Here we list 12 crystals of two elements together with their Fermi velocity and density of states near the Fermi level. The values are results of revPBE calculations that we run in PySCF. The crystal structures used here are relaxed beforehand with PBEsol. The formula gives the mean atomic mass, so no calculation enters it.

```
crystal   structure  mean Fermi velocity (×10⁵ m/s)  mean atomic mass (u)  DOS within 0.2 eV of the Fermi level (states/eV per atom)
NiO       rock salt                            2.71                  37.3                                                       0.35
HgS       NiAs type                            4.24                 116.3                                                       0.21
ZnSe      rock salt                            4.89                  72.2                                                       0.26
RuMo        WC type                            5.17                  98.5                                                       0.89
CsRb3         Fm-3m                            5.41                  97.3                                                       0.94
IrRu           C2/m                            6.60                 146.6                                                       0.90
NbC       rock salt                            8.24                  52.5                                                       0.36
LaS       rock salt                            8.50                  85.5                                                       0.47
YS        rock salt                            9.26                  60.5                                                       0.43
TaC       rock salt                            9.80                  96.5                                                       0.31
Cd3Au    Cu3Au type                           12.63                 133.6                                                       0.28
LiPb      CsCl type                           14.22                 107.1                                                       0.34
```

Of all crystals in the table, LiPb has the highest Fermi velocity (14.22 ×10⁵ m/s) and NiO the lowest (2.71 ×10⁵ m/s). The Fermi velocity does not follow the mean atomic mass in any clear way here.